**Computed density, formation energy and volume per atom for a set of crystals of three elements**

For 10 crystals of three elements, the table reports density, formation energy and volume per atom as obtained from calculations with LDA. These calculations were carried out in SIESTA.

| crystal | structure | density (g/cm³) | formation energy (eV/atom) | volume per atom (Å³) |
|---|---|---|---|---|
| GaInO3 | R32 | 7.0 | -2.033 | 11.020 |
| Zr2TiSe6 | R-3 | 5.7 | -1.328 | 22.600 |
| SrGeSe3 | cubic perovskite | 5.2 | -0.756 | 25.444 |
| ScPd5I2 | I4/mmm | 8.8 | -0.687 | 19.612 |
| TaAlCo2 | P4/mmm | 11.2 | -0.477 | 12.097 |
| TaNb3C4 | P-6m2 | 8.3 | -0.465 | 12.755 |
| Sn4Se3S5 | Cm | 5.2 | -0.465 | 23.099 |
| NaCuTe | P4/nmm | 5.7 | -0.431 | 20.966 |
| Fe2NiPt | P2/m | 12.8 | -0.021 | 11.807 |
| SiGe2Pb | P3m1 | 6.1 | 0.250 | 25.899 |

Where the volume per atom is larger, the density is usually lower. One exception concerns ScPd5I2 and GaInO3. Of the two, ScPd5I2 has the larger volume per atom, at 19.612 Å³ compared with 11.020 Å³. Its density of 8.8 g/cm³ is nevertheless higher than the 7.0 g/cm³ found for GaInO3. The higher density of ScPd5I2 follows from the mass of its atoms. Their mean is 103.9 u, against 46.5 u for GaInO3. The larger volume per atom of ScPd5I2 does not offset this. The comparison of SiGe2Pb with Sn4Se3S5 gives a further counterexample. Although SiGe2Pb has a larger volume per atom than Sn4Se3S5 (25.899 Å³ against 23.099 Å³), its density is higher (6.1 g/cm³ against 5.2 g/cm³). SiGe2Pb is denser than Sn4Se3S5 despite its larger volume per atom. The explanation lies entirely in atomic mass. The mean is 95.1 u for SiGe2Pb and 72.7 u for Sn4Se3S5. A mean density of 5.4 g/cm³ is found for the 3 crystals that contain selenium. The other crystals give a mean of 8.6 g/cm³.